# Computed density and formation energy of selected crystals of space group Pmmm

Calculated values of density and formation energy for 14 crystals of space group Pmmm follow. Method: PBE. Program: VASP.

```
crystal     density (g/cm³)  formation energy (eV/atom)
LiTa2Au                14.0                      0.2169
Hf4CN3                 13.4                     −1.6122
Ta3Ge5                 11.0                     −0.0075
NbWO4                   8.1                     −2.1811
HfTi2WO8                7.0                     −2.7770
ZnAlCuSb2               6.0                      0.2239
BaSrMnCoO5              5.8                     −2.0036
InGeB4                  5.7                      0.5537
LiLaSnP2                5.1                     −0.7579
YSc2N3                  4.8                     −1.7912
Sr2Zr2S3O3              4.2                     −2.3425
Al3In                   4.1                      0.1230
Na3InO2                 3.3                     −0.9343
CaLiAlSb2               3.1                     −0.1116
```

In this set, the formation energy is no guide to the density. Mean density: 4.4 g/cm³ for the 3 crystals that contain indium, 7.5 g/cm³ for the rest. Range of the density: from 3.1 g/cm³ for CaLiAlSb2 to 14.0 g/cm³ for LiTa2Au.